## Results for crystals that contain lead: minimum direct gap and effective electron mass

The table lists minimum direct gap and effective electron mass for 8 crystals that contain lead, calculated with WC in FLEUR. Prior to these calculations, all structures had been relaxed with PBEsol. Mean atomic masses are derived from the formulas, not from the calculations.

```
crystal     structure  mean atomic mass (u)  minimum direct gap (eV)  electron mass (mₑ)
PbTe        rock salt                167.40                      0.6               0.122
TiPbTeO2         P4mm                 82.93                      0.7               0.577
BaPb2S3         P-3m1                107.98                      1.1               0.234
Si3PbC4          P3m1                 42.44                      1.1               0.344
ZnPbSeS           R3m                 95.90                      1.4               0.462
CsNaPb2Br6     P4/mmm                104.97                      1.5               0.207
CaMoPb2O6       Fm-3m                 64.64                      1.8               0.692
Sr2HfPbO6        I4/m                 65.69                      2.5               0.395
```

The largest effective electron mass in the table belongs to CaMoPb2O6 (0.692 mₑ), the smallest to PbTe (0.122 mₑ). The data show a tendency for mean atomic mass to decrease as effective electron mass increases: entries with a larger effective electron mass mostly have a lower mean atomic mass. TiPbTeO2 and Si3PbC4 do not follow this tendency. TiPbTeO2 has the larger effective electron mass (0.577 mₑ against 0.344 mₑ), but its mean atomic mass is higher (82.93 u against 42.44 u). Averaged over the 3 entries that contain oxygen, the effective electron mass is 0.555 mₑ, compared with 0.274 mₑ for the rest.